# Table of band gap and ionisation energy, films with (100) faces

The following table contains the band gap and ionisation energy of 13 films with (100) faces. All values are calculated, using PBE+D3 in GPAW 26.7.0. The crystal structures were relaxed beforehand with PBE.

```
crystal	crystal structure	film	band gap (eV)	ionisation energy (eV)
InCuSe2(100)	Pmn2_1	6.2 Å	0.667	4.8
SiO2(100)	rutile	12.7 Å	4.610	8.5
Ga2InAsP2(100)	–	8 Å, As at the surface	1.266	5.1
MgH2(100)	rutile	13.5 Å	3.391	6.1
Ga3As2P(100)	Imm2	4.0 Å	1.706	5.4
CaCdF4(100)	Pmmn	3.9 Å	4.066	7.4
Ga2O3(100)	C2/m	6.1 Å	2.035	7.1
BAsO4(100)	I-4	4.6 Å	2.705	6.0
CdSnO3(100)	C2/m	17.4 Å	0.772	6.8
Ga4In2SbAsP4(100)	–	8 Å, Sb at the surface	1.164	5.0
ZnSnO3(100)	C2/m	10.4 Å	1.612	6.7
Ga4In2AsP4N(100)	–	8 Å, N at the surface	0.971	5.2
BeO(100)	P4_2/mnm	11.6 Å	5.744	6.9
```

A larger band gap generally goes together with a higher ionisation energy in this table. Comparing Ga3As2P(100) with CdSnO3(100) gives a counterexample. The band gap is larger for Ga3As2P(100) (1.706 eV against 0.772 eV), while the ionisation energy is lower (5.4 eV against 6.8 eV). Of the crystals in the table, 4 contain indium. Their mean band gap is 1.017 eV, while that of the other crystals is 2.960 eV. BeO(100) shows the largest band gap, 5.744 eV, whereas InCuSe2(100) shows the smallest, 0.667 eV.